Maximum atomic spin moment, volume per atom and Drude plasma energy across crystals that contain titanium

For 10 crystals that contain titanium, we calculated the maximum atomic spin moment, volume per atom and Drude plasma energy with PBE in VASP 6.6.1, and the results are gathered in the table below.

```
crystal	structure	max. spin moment of an atom (μB)	volume per atom (Å³)	Drude plasma energy (eV)
TiCo2Ag	P-6m2	0.69	14.011	4.30
TiMo	P4/mmm	0.20	16.315	6.87
TiCoCuPt	P4mm	0.56	13.460	3.05
Ti2CrCN2	P3m1	2.08	9.467	3.88
TiMoN2	P-6m2	0.46	9.944	3.64
TiAlCoMo	F-43m	1.38	14.500	3.96
TiTaCoRu	P4mm	1.30	14.653	4.15
TiCoCuPd	P4mm	0.31	13.360	2.86
TiCoNiCu	P4mm	0.54	12.232	3.02
TiCu	Pmma	0.28	14.377	4.40
```

Among these crystals, TiMo has the highest Drude plasma energy, at 6.87 eV, and TiCoCuPd the lowest Drude plasma energy, at 2.86 eV. There is a general tendency for the volume per atom to be larger in crystals whose Drude plasma energy is higher. Not every pair follows this. Although Ti2CrCN2 has a higher Drude plasma energy than TiCoCuPd (3.88 eV against 2.86 eV), its volume per atom is smaller (9.467 Å³ against 13.360 Å³). If we separate out the 3 crystals that contain molybdenum, their Drude plasma energy averages 4.82 eV. For the rest, the average is 3.67 eV.